The numbers in this table are calculated, not measured: elastic constant C44, elastic constant C12, transverse speed of sound and Young's modulus for 11 crystals that contain antimony, from PBEsol runs in Quantum ESPRESSO.

```
crystal        structure  C44 (GPa)  C12 (GPa)  transverse speed of sound (km/s)  Young's modulus (GPa)
ZrIrSb      half-Heusler       77.7     118.24                               2.6                    194
GaBSbAs              R3m       48.9      42.15                               3.2                    142
CuSbN2             I-42d       55.6     123.55                               2.5                    113
Li2CuSb            F-43m       66.0      47.24                               2.7                     96
Al4SbAs2P          P-42m       48.6      52.38                               3.2                     95
PdSb           NiAs type       45.2     114.14                               1.9                     94
Ga2InSbAs2         I-4m2       41.4      24.23                               2.4                     81
AlSb         zinc blende       37.4      40.78                               2.6                     74
Ga2InSb2P          I-4m2       34.5      29.27                               2.3                     72
Ga2InSb3           I-4m2       33.0      22.13                               2.1                     66
NaSrSb      half-Heusler       13.5      15.60                               2.0                     36
```

The Young's modulus runs from 36 GPa for NaSrSb up to 194 GPa for ZrIrSb. In most cases the crystal with the higher elastic constant C44 also has the higher Young's modulus. Li2CuSb and GaBSbAs don't fit this. The elastic constant C44 of Li2CuSb is higher (66.0 GPa vs. 48.9 GPa), but its Young's modulus of 96 GPa is lower than the 142 GPa of GaBSbAs.

Whether all of these crystals can be made is not something these calculations tell us, and some of them exist only on paper.